**Crystals of space group R32 that contain nitrogen: Poisson's ratio and shear modulus**

For 10 crystals of space group R32 that contain nitrogen, the Poisson's ratio and shear modulus were calculated with PBEsol, using VASP 6.6.1, and are listed in the table.

```
crystal  Poisson's ratio  shear modulus (GPa)
TaV2N3              0.21                252.8
Ta2NbN3             0.22                246.2
TaNb2N3             0.22                237.4
Ta3C2N              0.25                194.2
Ta2MoN3             0.25                216.4
TaMo2N3             0.27                204.7
TaW2N3              0.27                208.7
Sc5AlN6             0.32                 72.4
W3P2N               0.34                 98.5
W3PN2               0.41                 52.8
```

Among these crystals, W3PN2 has the highest Poisson's ratio (0.41) and TaV2N3 the lowest (0.21). As a rule, the Poisson's ratio is lower where the shear modulus is higher, though the trend is not strict. The trend does not hold for TaW2N3 and Ta3C2N. Although TaW2N3 has a higher shear modulus (208.7 GPa versus 194.2 GPa), its Poisson's ratio is higher, at 0.27 compared with 0.25. The 7 crystals that contain tantalum have a mean Poisson's ratio of 0.24, while the others have a mean of 0.36.